# Change in volume per atom and distance to the site's neighbours of gold-doped crystals that contain antimony, calculated values

Using VASP with PBEsol, the change in volume per atom and distance to the site's neighbours were calculated for 13 gold-doped crystals that contain antimony, and the results are collected below.

| crystal | crystal structure | defect | change in volume (%) | mean distance to neighbours (Å) |
|---|---|---|---|---|
| GeSb2Te4 | R-3m | Au-doped, cell of 28 atoms | −0.98 | 2.8563 |
| CdSnSb2 | I-42d | Au-doped, +0.75% biaxial strain in the (001) plane, cell of 32 atoms | −0.21 | 2.6704 |
| AgSbO3 | Fd-3m | Au-doped, cell of 40 atoms | −0.02 | 2.5442 |
| Y2CoAgSb2 | R3m | Au-doped, cell of 24 atoms | 0.07 | 2.8668 |
| ZnSnSb2 | I-42d | Au-doped, cell of 32 atoms | 0.23 | 2.6457 |
| LiSb | P4/mmm | Au-doped, cell of 32 atoms | 0.28 | 3.0689 |
| Ba2ZnSb2 | Ibam | Au-doped, cell of 30 atoms | 0.31 | 2.8235 |
| ScPdSb | Imm2 | Au-doped, +0.75% biaxial strain in the (110) plane, cell of 24 atoms | 0.54 | 2.7905 |
| ScPtSb | half-Heusler | Au-doped, cell of 24 atoms | 1.06 | 2.7893 |
| PtSb2 | Pa-3 | Au-doped, cell of 24 atoms | 1.22 | 2.7438 |
| Cu2Sb | P4/nmm | Au-doped, cell of 24 atoms | 2.01 | 2.7641 |
| LuNiSb | half-Heusler | Au-doped, cell of 24 atoms | 2.43 | 2.7994 |
| ZnNiSb | half-Heusler | Au-doped, cell of 24 atoms | 3.20 | 2.6953 |

Comparing change in volume per atom with distance to the site's neighbours across the table reveals no clear trend. Among the crystals listed, Au-doped ZnNiSb has the largest change in volume per atom (3.20 %) and Au-doped GeSb2Te4 the smallest (−0.98 %).